The table below collects the gap between filled and empty levels and maximum atomic spin moment for 10 point defects in crystals that contain hydrogen. Every value comes from an HSE06 calculation carried out in VASP. The crystal structures used here had already been relaxed with PBEsol before these calculations were run.

```
crystal,crystal structure,defect,gap between filled and empty levels (eV),max. spin moment of an atom (μB)
LiH2N,I-4,"Li vacancy (14-fold site), cell of 31 atoms",0.000,0.20
Li4H8Br3ClO4,Pm,25% Ni,1.589,0.94
MnHO2,P2_1/c,25% Zn,0.323,3.88
MnH2O2,–,"Mn vacancy, sheet, cell of 34 atoms",2.156,4.60
NaLi2H3,P-3m1,"Ca-doped, cell of 54 atoms",0.000,0.19
Ba2H3NO6,P-62m,"Na-doped, cell of 24 atoms",0.000,0.18
CsKMnH6,F-43m,"Cs vacancy, cell of 35 atoms",0.000,3.21
CrH12IN4Cl2,C2/m,"I-on-Cl antisite, cell of 40 atoms",3.643,2.95
RbKH2,P4/mmm,25% O,0.024,0.69
CdHClO,P6_3mc,"Ag-doped, cell of 32 atoms",0.000,0.40
```

As a rule, though not without exceptions, the crystals whose maximum atomic spin moment is larger are also those whose gap between filled and empty levels is larger. An example that runs the other way is the Cs vacancy in CsKMnH6, whose maximum atomic spin moment of 3.21 μB is larger than the 0.69 μB of RbKH2 with 25% O, while its gap between filled and empty levels, 0.000 eV, is smaller than the 0.024 eV found for RbKH2 with 25% O.